In the table that follows, 8 crystals of space group C222 that contain germanium are listed together with their lattice parameter c, lattice parameter b and volume per atom. These values were not measured but calculated, with LDA in SIESTA.

| crystal | c (Å) | b (Å) | volume per atom (Å³) |
|---|---|---|---|
| Si2GeO6 | 5.64 | 8.8736 | 14.21 |
| NbMo2Ge6 | 6.69 | 8.3470 | 15.04 |
| Ti2NbGe6 | 6.72 | 8.4417 | 15.38 |
| Ta2NbGe6 | 6.72 | 8.5096 | 15.61 |
| Zr2NbGe6 | 6.90 | 8.7334 | 16.80 |
| Ge2SnO6 | 6.21 | 9.4236 | 17.58 |
| Ge2BiSb3Se8 | 8.04 | 11.1660 | 25.80 |
| Ge2Se6C | 7.08 | 12.1808 | 29.64 |

As a tendency, the lattice parameter c increased along with the volume per atom across the table. One exception was Ge2SnO6: its volume per atom was larger than that of Ti2NbGe6 (17.58 Å³ against 15.38 Å³), yet its lattice parameter c, 6.21 Å, was smaller than the 6.72 Å of Ti2NbGe6. The values of the lattice parameter c spanned the range between Si2GeO6, with 5.64 Å, and Ge2BiSb3Se8, with 8.04 Å. Measured volumes are usually slightly larger than those from LDA, so the calculated densities tended to be slightly too high.